Density, mean nearest-neighbour distance and density of states near the Fermi level of crystals of space group P4mm

Calculated density, mean nearest-neighbour distance and density of states near the Fermi level of 13 crystals of space group P4mm are given below. Method: optB88-vdW. Program: SIESTA. The mean atomic mass is not a calculated result. It follows from the formula.

```
crystal,density (g/cm³),mean nearest-neighbour distance (Å),mean atomic mass (u),DOS within 0.2 eV of the Fermi level (states/eV per atom)
In4Au3Sn,10.245,3.0718,146.1,0.3
CdSnTe2,6.054,3.0148,121.6,0.4
Ag4SbAs,8.487,2.8100,104.7,0.4
Zn4SbAs,6.707,2.7306,76.4,0.3
Cu4SbAs,7.919,2.5631,75.1,0.3
Zn2Ni2SbAs,8.010,2.5872,74.1,0.5
LiLaZn4Ge4,5.806,2.6503,69.8,0.2
TiCu2Mo,7.962,2.6170,67.7,1.1
LiYZn4Ge4,5.579,2.6162,64.8,0.2
LiScZn4Ge4,5.346,2.5901,60.4,0.3
CaLi2ZrAs4,4.728,2.7122,55.6,0.3
CuSnO2,5.772,2.0616,53.6,0.4
TiAlCu2,6.023,2.5646,50.5,0.6
```

In4Au3Sn has the highest density in the table (10.245 g/cm³), CaLi2ZrAs4 the lowest (4.728 g/cm³). As a tendency, mean atomic mass is higher in crystals whose density is higher. One exception: Zn2Ni2SbAs, with density 8.010 g/cm³, has a mean atomic mass of 74.1 u, while CdSnTe2, with density 6.054 g/cm³, has 121.6 u. So Zn2Ni2SbAs has the higher density but its mean atomic mass is lower. Volume per atom: 33.35 Å³ for CdSnTe2, 15.37 Å³ for Zn2Ni2SbAs. This explains why CdSnTe2 is less dense than Zn2Ni2SbAs despite its heavier atoms, because density equals mean atomic mass over volume per atom. The 4 crystals that contain lithium have a mean density of 5.365 g/cm³, the others one of 7.464 g/cm³. These calculations do not show whether all of these crystals can be made. Some exist only on paper.